For 10 crystals that contain manganese we calculated the mean nearest-neighbour distance, Debye temperature, elastic constant C12 and elastic constant C11 with PET-OMat-S in UPET, and the table collects those values.

| crystal | mean nearest-neighbour distance (Å) | elastic Debye temperature (K) | C12 (GPa) | C11 (GPa) |
|---|---|---|---|---|
| La2MnCoO6 (Fm-3m) | 2.08 | 435.9 | 143.3 | 242.77 |
| Ba2MnWO6 (Fm-3m) | 2.18 | 403.5 | 87.8 | 183.31 |
| MnCo3 (P4/mmm) | 2.45 | 437.4 | 128.6 | 194.61 |
| MnCo2Ni2 (R-3m) | 2.48 | 493.6 | 75.1 | 300.83 |
| MnCoRu2 (P3m1) | 2.48 | 529.8 | 160.4 | 465.26 |
| MnFe7CoNi5 (P4mm) | 2.50 | 456.9 | 6.9 | 291.05 |
| Mn2FeNi (P4mm) | 2.50 | 444.9 | −21.9 | 236.17 |
| Mn2Ni9Pt (P4/mmm) | 2.52 | 434.2 | 151.7 | 251.72 |
| MnCd2 (P4/mmm) | 2.80 | 214.9 | 7.0 | 84.53 |
| LaMnBiAs (I4/mmm) | 2.89 | 250.2 | 49.2 | 113.08 |

Among these crystals, MnCoRu2 has the highest Debye temperature, 529.8 K, while MnCd2 has the lowest, 214.9 K. So elastic constant C11 and Debye temperature tend to rise together, and a higher elastic constant C11 generally means a higher Debye temperature.

Against the trend, Mn2Ni9Pt has a higher elastic constant C11 than MnCo3, 251.72 GPa against 194.61 GPa, and a Debye temperature that is lower, 434.2 K against 437.4 K. For the Debye temperature, the 5 crystals that contain cobalt give a mean of 470.7 K, and all the others a mean of 349.5 K.